# Calculated minimum direct gaps of crystals that contain titanium

We calculated the minimum direct gaps of 12 crystals that contain titanium with PBEsol+U in SIESTA. The results are collected in the table below. The crystal structures were relaxed beforehand with a different method, PBE. The mean atomic mass follows from the chemical formula alone, so it is not a calculated result.

| crystal | minimum direct gap (eV) | mean atomic mass (u) |
|---|---|---|
| TiSiO4 (P-3m1) | 3.513 | 23.3 |
| Ba2SrTi3O9 (Pm) | 3.049 | 43.3 |
| Li2TiWO6 (R3) | 3.006 | 34.2 |
| Sr2HfTiO6 (I4/m) | 2.935 | 49.8 |
| TiO2 (Pbcn) | 2.930 | 26.6 |
| NaLaTi2O6 (P4/mmm) | 2.675 | 35.4 |
| NaLaTi2O6 (I-42m) | 2.447 | 35.4 |
| Ba2ZrTiO6 (Fm-3m) | 2.427 | 51.0 |
| TiWBi2O8 (C2) | 2.101 | 64.8 |
| BaSrTi2O6 (I4mm) | 2.071 | 41.7 |
| LaTiBiO6 (P312) | 1.780 | 54.6 |
| Ba2TiSnO6 (P4/mmm) | 1.713 | 53.7 |

TiSiO4 has the largest minimum direct gap, 3.513 eV. Ba2TiSnO6 has the smallest, 1.713 eV. Crystals with a higher mean atomic mass mostly have a smaller minimum direct gap. This is a tendency, not a strict rule. Ba2SrTi3O9 and TiO2 do not follow this tendency. Ba2SrTi3O9 has the higher mean atomic mass (43.3 u against 26.6 u), but its minimum direct gap is larger (3.049 eV against 2.930 eV).